The following table summarises the density of states near the Fermi level and volume per atom obtained so far for 11 crystals that contain tungsten. Every value comes from a calculation with HSE06, run in the unnamed code.

| crystal | structure | DOS within 0.2 eV of the Fermi level (states/eV per atom) | volume per atom (Å³) |
|---|---|---|---|
| Ti2TaW5 | I4/mmm | 0.923 | 16.02 |
| Ti4W5 | P-3m1 | 0.891 | 15.99 |
| Ru3W | P6_3/mmc | 0.836 | 13.81 |
| Pt3Ru3W2 | P-6m2 | 0.540 | 14.35 |
| CuW | Pmma | 0.455 | 13.88 |
| W2C | P-31m | 0.435 | 12.33 |
| VW2 | I4/mmm | 0.405 | 14.81 |
| WMoN | Imma | 0.385 | 11.95 |
| LaWO4 | Cmmm | 0.337 | 14.34 |
| Nb4WC2N3 | P-6m2 | 0.297 | 10.70 |
| IrWO4 | Cmmm | 0.114 | 10.91 |

Looking across the table, the density of states near the Fermi level and the volume per atom mostly move together, so that a higher density of states near the Fermi level usually comes with a larger volume per atom. The comparison between Ru3W and VW2 runs the other way. Although the density of states near the Fermi level of Ru3W is higher, at 0.836 states/eV per atom against 0.405 states/eV per atom, its volume per atom is smaller, at 13.81 Å³ against 14.81 Å³. The largest volume per atom in the table belongs to Ti2TaW5 (16.02 Å³), and the smallest to Nb4WC2N3 (10.70 Å³).